The mean nearest-neighbour distance, formation energy and density of 17 crystals that contain molybdenum are tabulated below. I obtained them from calculations with PBE, carried out in the unnamed code.

| crystal | mean nearest-neighbour distance (Å) | formation energy (eV/atom) | density (g/cm³) |
|---|---|---|---|
| VMoO5 (Amm2) | 1.87 | −2.0388 | 4.29 |
| SrMoO4 (I4_1/a) | 1.92 | −2.5802 | 4.52 |
| WMoO6 (P4/n) | 1.82 | −2.0422 | 5.47 |
| TiNbMo2O8 (C2/m) | 2.01 | −2.2629 | 5.59 |
| NbMoO4 (Cmmm) | 2.01 | −2.1559 | 6.05 |
| MoPbO4 (I4_1/a) | 1.93 | −1.8419 | 6.53 |
| CoMoSi2 (P4/mmm) | 2.54 | −0.2666 | 6.98 |
| Nb2WMoO8 (C2/m) | 2.01 | −2.1663 | 7.06 |
| WMo3Si8 (Immm) | 2.60 | −0.4568 | 7.08 |
| MoP (NiAs type) | 2.46 | −0.6315 | 7.24 |
| Zr2NbMo3N6 (P3m1) | 2.18 | −0.7446 | 8.13 |
| TaMo3Si4Ge4 (I4mm) | 2.66 | −0.2722 | 8.17 |
| ZrFe3Mo3Sn6 (Cmm2) | 2.78 | −0.0198 | 8.68 |
| Ta3MoSi4Ge4 (I4mm) | 2.71 | −0.2712 | 9.41 |
| CoMo (R-3m) | 2.65 | 0.2646 | 9.64 |
| WMoN2 (P-3m1) | 2.18 | −0.2859 | 12.61 |
| TaMoN (P4/nmm) | 2.19 | −0.7555 | 12.90 |

I find the highest density for TaMoN, 12.90 g/cm³, and the lowest density for VMoO5, 4.29 g/cm³. Sorting the table by density puts most crystals in a similar order by mean nearest-neighbour distance, so a higher density usually means a larger mean nearest-neighbour distance. Not every crystal fits. Compared with TaMo3Si4Ge4, TaMoN has a higher density (12.90 g/cm³ versus 8.17 g/cm³) but a smaller mean nearest-neighbour distance (2.19 Å versus 2.66 Å). WMoN2 and WMo3Si8 are a second exception: WMoN2 has the higher density (12.61 g/cm³ against 7.08 g/cm³), yet its mean nearest-neighbour distance of 2.18 Å is smaller than the 2.60 Å of WMo3Si8. Taking only the 3 crystals that contain nitrogen, I get a mean density of 11.21 g/cm³, compared with 6.91 g/cm³ for all other entries. With values of 8.13 g/cm³ and 8.17 g/cm³, Zr2NbMo3N6 and TaMo3Si4Ge4 are almost equal in density, yet their mean nearest-neighbour distance differs clearly: 2.18 Å against 2.66 Å.